### Calculated effective hole mass and minimum direct gap of crystals of three elements

We calculate the effective hole mass and minimum direct gap of 12 crystals of three elements with r2SCAN+D3(BJ), using GPAW 26.7.0, and collect the values in the table below. All calculations use structures relaxed beforehand with r2SCAN.

<table>
<tr><th>crystal</th><th>structure</th><th>hole mass (mₑ)</th><th>minimum direct gap (eV)</th></tr>
<tr><td>AlAuSe2</td><td>I-42d</td><td>0.3</td><td>0.63</td></tr>
<tr><td>Al5As3P2</td><td>Imm2</td><td>0.4</td><td>1.80</td></tr>
<tr><td>Ga2BN3</td><td>R3</td><td>0.6</td><td>3.13</td></tr>
<tr><td>In5As3P2</td><td>Imm2</td><td>0.1</td><td>0.41</td></tr>
<tr><td>LiAsSe2</td><td>C2/m</td><td>0.3</td><td>0.48</td></tr>
<tr><td>Li6ZnS4</td><td>P6_3mc</td><td>0.7</td><td>3.51</td></tr>
<tr><td>Na6ZnS4</td><td>P6_3mc</td><td>0.8</td><td>2.75</td></tr>
<tr><td>AlGa5N6</td><td>R3</td><td>0.5</td><td>2.87</td></tr>
<tr><td>Cu2HgI4</td><td>I-42m</td><td>0.5</td><td>0.93</td></tr>
<tr><td>Al3As2P</td><td>I-4m2</td><td>0.3</td><td>2.19</td></tr>
<tr><td>Ga5As3P2</td><td>Imm2</td><td>0.2</td><td>1.52</td></tr>
<tr><td>Cd2TeSe</td><td>Cm</td><td>0.3</td><td>0.92</td></tr>
</table>

The table shows a tendency for the minimum direct gap to increase along with the effective hole mass. Counter to this tendency, the minimum direct gap of Cu2HgI4 (0.93 eV) is smaller than that of Al3As2P (2.19 eV), even though the effective hole mass of Cu2HgI4 is larger (0.5 mₑ vs 0.3 mₑ).

The comparison of AlAuSe2 with Ga5As3P2 gives another counterexample. Although AlAuSe2 has the larger effective hole mass of the two (0.3 mₑ against 0.2 mₑ), its minimum direct gap is smaller than that of Ga5As3P2, at 0.63 eV against 1.52 eV. In5As3P2 marks the lower end of the effective hole mass values with 0.1 mₑ, and Na6ZnS4 the upper end with 0.8 mₑ.